On the band gap, mean nearest-neighbour distance and maximum atomic spin moment of single layers

The table that follows gives calculated values of band gap, mean nearest-neighbour distance and maximum atomic spin moment for 6 single layers. All calculations were run in VASP 6.6.1 with PBEsol+U.

| crystal | band gap (eV) | mean nearest-neighbour distance (Å) | max. spin moment of an atom (μB) |
|---|---|---|---|
| NiBr2 | 2.12 | 2.5204 | 1.6 |
| CrClO | 1.76 | 2.1063 | 3.1 |
| NiI2 | 1.26 | 2.7174 | 1.5 |
| CrGaS2Br2 | 0.55 | 2.4482 | 3.2 |
| CrGaS2I2 | 0.48 | 2.5345 | 3.3 |
| CrGaS2Cl2 | 0.39 | 2.3854 | 3.2 |

A larger maximum atomic spin moment generally goes along with a smaller band gap in this table. Counter to this trend, the maximum atomic spin moment of NiBr2 (1.6 μB) is larger than that of NiI2 (1.5 μB), and yet the band gap of NiBr2 (2.12 eV) is larger than that of NiI2 (1.26 eV). The largest band gap in the table, 2.12 eV, belongs to NiBr2, whereas CrGaS2Cl2 has the smallest, 0.39 eV. A mean band gap of 0.47 eV holds for the 3 crystals that contain sulfur, and one of 1.71 eV for all other entries.